Calculated surface energy, density of states near the Fermi level and maximum atomic spin moment for films with (11-20) faces

We have now calculated the surface energy, density of states near the Fermi level and maximum atomic spin moment for 11 films with (11-20) faces, using LDA in Quantum ESPRESSO, and the results are collected in the table.

```
crystal         crystal structure   film  surface energy (J/m²)  DOS within 0.2 eV of the Fermi level (states/eV per atom)  max. spin moment of an atom (μB)
TiClF(11-20)             P6_3/mmc  6.1 Å                 −0.158                                                      0.858                               0.5
CoIrRu(11-20)                P3m1  6.6 Å                  3.303                                                      1.383                               1.5
TiAlO3(11-20)                 R3c  9.8 Å                  1.799                                                      0.462                               0.7
NiPt(11-20)                  R-3m  9.3 Å                  2.595                                                      1.639                               0.9
MnCdTe2(11-20)              P-3m1  6.1 Å                  0.534                                                      0.549                               4.0
MnSiSb2(11-20)               P3m1  4.0 Å                  0.598                                                      0.636                               3.4
Co2Pd(11-20)            CdI2 type  5.1 Å                  2.460                                                      1.031                               1.9
CdNiO2(11-20)                P3m1  8.1 Å                  0.664                                                      0.565                               1.4
NiPd(11-20)                  R-3m  6.6 Å                  2.299                                                      1.592                               0.9
CrCuSe2(11-20)                R3m  5.5 Å                  0.713                                                      0.485                               2.8
CoIr(11-20)                  R-3m  9.2 Å                  3.295                                                      1.487                               1.7
```

The maximum atomic spin moment ranges from 0.5 μB for TiClF(11-20) up to 4.0 μB for MnCdTe2(11-20). As far as this table goes, the maximum atomic spin moment and the density of states near the Fermi level look unrelated. For the 3 crystals that contain nickel, the maximum atomic spin moment comes to 1.1 μB on average, against 2.1 μB for the remaining ones.